# Bulk modulus and Debye temperature for a set of crystals of three elements

For this exercise we took 10 crystals of three elements and calculated their bulk modulus and Debye temperature with SevenNet-0, using SevenNet 0.13.0. The results are in the table.

```
crystal,structure,bulk modulus (GPa),elastic Debye temperature (K)
Li2GeS3,Cc,27,270.6
Ba2GeTe3,P-3m1,32,176.3
Pb4Se3S,Pm-3m,44,172.6
MnCdS2,I-42d,54,229.0
Mg2Zn3O5,I-4m2,122,442.2
Fe3CoNi2,P4/mmm,141,367.3
ZrAlC2,R-3m,188,669.9
MnFe4W,P6_3mc,191,379.1
Zr3HfN4,Pm-3m,267,495.0
VMo7N8,P3m1,349,598.4
```

The Debye temperature and the bulk modulus tended to move together. Crystals whose Debye temperature was higher mostly had a bulk modulus that was higher. The trend did not hold for every pair. Li2GeS3 had the higher Debye temperature (270.6 K against 172.6 K), yet its bulk modulus (27 GPa) was lower than that of Pb4Se3S (44 GPa). ZrAlC2 was also an exception: its Debye temperature was higher than that of Zr3HfN4 (669.9 K against 495.0 K), yet its bulk modulus was lower (188 GPa against 267 GPa).